For 7 crystals that contain oxygen, the following table gives the density, volume per atom, minimum optical phonon frequency and maximum zone-centre phonon frequency without LO shift as calculated with rVV10 in the unnamed code.

```
crystal,density (g/cm³),volume per atom (Å³),min. optical phonon at Γ (cm⁻¹),"max. phonon at Γ, no LO shift (cm⁻¹)"
HgO (C2/c),10.52,17.092,54.50,522
PbAs2Te2O2 (R-3m),6.92,22.073,-140.36,326
PbSeO3 (P2_1/m),6.80,16.321,50.07,725
BaSnO2 (Cmc2_1),6.07,19.712,-115.77,537
PdPtS4O10 (P-1),4.16,14.724,59.66,989
V2O5 (P2_1/m),3.70,11.647,88.26,1045
VCuH4O4 (P-1),3.15,9.635,94.15,3486
```

Crystals with a higher minimum optical phonon frequency tend to have a smaller volume per atom, though the relation is not strict. An exception is HgO: its minimum optical phonon frequency of 54.50 cm⁻¹ is higher than that of PbSeO3 (50.07 cm⁻¹), while its volume per atom of 17.092 Å³ is larger than that of PbSeO3 (16.321 Å³). The minimum optical phonon frequency ranges from −140.36 cm⁻¹ for PbAs2Te2O2 to 94.15 cm⁻¹ for VCuH4O4. We give imaginary frequencies with a negative sign in the table. A structure with such a frequency is not stable in the form shown.